Computed band gap and volume per atom of crystals of space group Amm2

Using VASP 6.6.1 with r2SCAN, we computed the band gap and volume per atom of 12 crystals of space group Amm2. The results are listed in the table.

| crystal | band gap (eV) | volume per atom (Å³) |
|---|---|---|
| ThLaW2B8 | 0.00 | 11.473 |
| YSc2In2N5 | 1.00 | 12.666 |
| KHf2TiO6 | 0.66 | 13.615 |
| Ti3NbSi8 | 0.00 | 14.360 |
| Ta3VO10 | 2.29 | 16.302 |
| MgZn | 0.00 | 17.880 |
| La2In3Pt3 | 0.00 | 23.360 |
| Al4SbAs3 | 1.14 | 24.455 |
| Ca8BiSb3O2 | 1.26 | 25.935 |
| Cd3HgTeSeS2 | 0.24 | 28.789 |
| Cd2Hg2TeSeS2 | 0.00 | 28.943 |
| CsRbCu2S4 | 1.04 | 33.792 |

The mean band gap was 1.40 eV for the 3 crystals that contain oxygen and 0.38 eV for the remaining ones. Within this set of crystals, volume per atom and band gap showed no clear connection.